Below are the formation energy, lattice parameter a and maximum zone-centre phonon frequency without LO shift of 12 crystals of the CsCl type, all calculated with r2SCAN using GPAW.

| crystal | formation energy (eV/atom) | a (Å) | max. phonon at Γ, no LO shift (cm⁻¹) |
|---|---|---|---|
| RbI | −1.8356 | 4.4309 | 63.76 |
| AlRh | −1.1469 | 2.9899 | 286.45 |
| AlIr | −1.0202 | 2.9987 | 293.99 |
| RuSi | −0.6217 | 2.9223 | 229.90 |
| LaHg | −0.5660 | 3.9103 | 75.04 |
| AlCo | −0.5382 | 2.8287 | 350.64 |
| SrCd | −0.3387 | 4.0347 | 103.72 |
| RuGe | −0.2363 | 3.0107 | 159.15 |
| VCo | −0.1666 | 2.8988 | 233.08 |
| LaMg | −0.1285 | 3.9853 | 200.88 |
| ZnCu | −0.1017 | 2.9277 | 205.68 |
| CuAg | 0.1292 | 3.0711 | 189.60 |

Crystals with a higher maximum zone-centre phonon frequency without LO shift mostly have a smaller lattice parameter a. Against this trend, AlIr has a lattice parameter a of 2.9987 Å, which is larger than the 2.9223 Å of RuSi, although its maximum zone-centre phonon frequency without LO shift of 293.99 cm⁻¹ is higher than the 229.90 cm⁻¹ of RuSi. The same kind of exception appears when I compare LaMg with RuGe. The maximum zone-centre phonon frequency without LO shift of LaMg is 200.88 cm⁻¹ and that of RuGe is 159.15 cm⁻¹, so LaMg has the higher maximum zone-centre phonon frequency without LO shift. Even so, the lattice parameter a of LaMg (3.9853 Å) is larger than that of RuGe (3.0107 Å). Along AlCo 350.64 cm⁻¹, AlRh 286.45 cm⁻¹, AlIr 293.99 cm⁻¹, where one element moves down its group, the maximum zone-centre phonon frequency without LO shift follows no steady trend. I split the table into the 3 crystals that contain aluminium and the others. The mean maximum zone-centre phonon frequency without LO shift is 310.36 cm⁻¹ in the first group and 162.31 cm⁻¹ in the second. Of the crystals in the table, AlCo has the highest maximum zone-centre phonon frequency without LO shift, at 350.64 cm⁻¹, and RbI has the lowest maximum zone-centre phonon frequency without LO shift, at 63.76 cm⁻¹.